## Calculated values of maximum atomic spin moment and change in volume per atom for iron-doped crystals

The following table contains calculated maximum atomic spin moment and change in volume per atom for 9 iron-doped crystals. The calculations were done with PBEsol in GPAW 26.7.0.

| crystal | crystal structure | defect | max. spin moment of an atom (μB) | change in volume (%) |
|---|---|---|---|---|
| MnF2 | P4_2/mnm | Fe-doped, cell of 24 atoms | 4.4 | -1.070 |
| RbMnF3 | cubic perovskite | Fe-doped, cell of 40 atoms | 4.4 | -0.696 |
| CdTe | zinc blende | Fe-doped, cell of 32 atoms | 3.0 | -1.546 |
| NbCo4W | F-43m | Fe-doped, cell of 24 atoms | 2.5 | -0.666 |
| Li3Al2 | R-3m | Fe-doped, +1% biaxial strain in the (0001) plane, cell of 35 atoms | 2.2 | -0.572 |
| LiPd2Sn | Heusler | Fe-doped, cell of 32 atoms | 2.0 | -0.646 |
| VSiC2 | R3m | Fe-doped, cell of 28 atoms | 1.9 | -0.695 |
| Si3PbC4 | P3m1 | Fe-doped, cell of 32 atoms | 1.4 | 0.184 |
| Co3NiSi4 | P4/mmm | Fe-doped, cell of 32 atoms | 0.9 | 0.086 |

In general, the change in volume per atom is smaller where the maximum atomic spin moment is larger, though not in every case. For Fe-doped Li3Al2 and Fe-doped VSiC2, the trend is reversed: Fe-doped Li3Al2 has the larger maximum atomic spin moment of the two (2.2 μB and 1.9 μB), but the change in volume per atom of Fe-doped Li3Al2 (-0.572 %) is larger than that of Fe-doped VSiC2 (-0.695 %). The 3 crystals that contain silicon have a mean change in volume per atom of -0.142 %, compared with -0.866 % for the others.